Calculated formation energy and mean nearest-neighbour distance of crystals of space group P2_1

I ran PBE calculations in GPAW 26.7.0 for 14 crystals of space group P2_1, and the table below gives the formation energy and mean nearest-neighbour distance that came out of them.

```
crystal    formation energy (eV/atom)  mean nearest-neighbour distance (Å)
ZrHfO4                         -3.437                               2.0774
CsSbH2O4                       -1.272                               1.5259
CsAsH2O4                       -1.339                               1.5093
Re2SiGe                        -0.051                               2.4415
SiO2                           -2.694                               1.6306
ScVSiGe                        -0.522                               2.5173
InNiCuSb                       -0.055                               2.5894
ZnTl2Cl4                       -1.140                               2.5530
MnMoSi2                        -0.345                               2.3873
Ni2SiGe                        -0.260                               2.3760
CsPH2O4                        -1.805                               1.4791
ZrTiO4                         -3.184                               1.9927
ZrTiSe4                        -1.091                               2.5858
ZrHfTi2N2                      -1.224                               2.1486
```

InNiCuSb comes out with the largest mean nearest-neighbour distance in the table (2.5894 Å), and CsPH2O4 with the smallest mean nearest-neighbour distance (1.4791 Å). The formation energy and the mean nearest-neighbour distance broadly go together here, so that a higher formation energy usually comes with a larger mean nearest-neighbour distance. CsAsH2O4 and ZrHfO4 go against the trend. With a formation energy of -1.339 eV/atom, CsAsH2O4 lies above ZrHfO4 at -3.437 eV/atom, while its mean nearest-neighbour distance is smaller, at 1.5093 Å against 2.0774 Å. Calculations like these leave open whether all of the crystals can be made, and some have so far only been described on paper.